Computed shear modulus and transverse speed of sound for crystals that contain sulfur

The table lists shear modulus and transverse speed of sound for 12 crystals that contain sulfur. All values were calculated with PET-OMat-S in UPET 0.3.1.

```
crystal       structure  shear modulus (GPa)  transverse speed of sound (km/s)
ZnBiS              Pnma                  9.0                               1.2
Cd5Te2Se2S           Cm                 15.0                               1.7
Cd4Se3S            P3m1                 15.6                               1.7
HgS            wurtzite                 16.0                               1.5
Zn4Pb4SeS7           Cm                 16.2                               1.7
MgHg4SeS4           R3m                 16.3                               1.6
Sc3AlGa4S12          R3                 17.4                               2.2
CdPb2S3            Immm                 21.4                               1.8
SnS           rock salt                 24.3                               2.2
AlCuTeS      I2_12_12_1                 27.5                               2.5
Li6SeS2          I4/mmm                 29.4                               3.7
ScMn2S3            Immm                 44.5                               3.3
```

Crystals with a higher transverse speed of sound mostly have a higher shear modulus too. One exception is Cd5Te2Se2S against HgS. Cd5Te2Se2S has the higher transverse speed of sound (1.7 km/s against 1.5 km/s), but its shear modulus is lower: 15.0 GPa against 16.0 GPa.